**Volume per atom and density across crystals of two elements**

The rows hold 12 crystals of two elements. Their volume per atom and density are calculated values, obtained with PBE in VASP. The mean atomic mass is not a calculated result. It follows from the formula.

| crystal | structure | volume per atom (Å³) | density (g/cm³) | mean atomic mass (u) |
|---|---|---|---|---|
| W4Si | P4/mmm | 19.86 | 12.77 | 153 |
| LiY3 | Fm-3m | 29.59 | 3.84 | 68 |
| PbSb3 | Im-3m | 31.25 | 7.61 | 143 |
| Mg3H2 | Pm-3m | 16.28 | 1.53 | 15 |
| AlO2 | Pnma | 9.35 | 3.49 | 20 |
| Y2Ge3 | P-6m2 | 23.74 | 5.54 | 79 |
| La2O | P4/mmm | 23.22 | 7.00 | 98 |
| Ta4Sb | I4/mmm | 23.79 | 11.80 | 169 |
| AlO2 | P-6m2 | 9.87 | 3.31 | 20 |
| ScAl5 | P-3m1 | 18.05 | 2.76 | 30 |
| Si5O | P6/mmm | 20.05 | 2.16 | 26 |
| GaCo | Fd-3m | 12.63 | 8.46 | 64 |

- Sort the rows by volume per atom, and the mean atomic mass mostly rises along with it.
- LiY3 breaks the tendency. With 29.59 Å³, its volume per atom is larger than the 19.86 Å³ of W4Si. Its mean atomic mass of 68 u is lower than the 153 u of W4Si.
- Y2Ge3 and Ta4Sb have nearly the same volume per atom, 23.74 Å³ and 23.79 Å³. Their mean atomic mass differs clearly, 79 u against 169 u.
- The volume per atom ranges from 9.35 Å³ for AlO2 (Pnma) to 31.25 Å³ for PbSb3.
- Of the crystals, 3 contain aluminium. Their mean volume per atom is 12.42 Å³, against 22.27 Å³ for the others.

With PBE, expect volumes a little above measured values and densities a little below.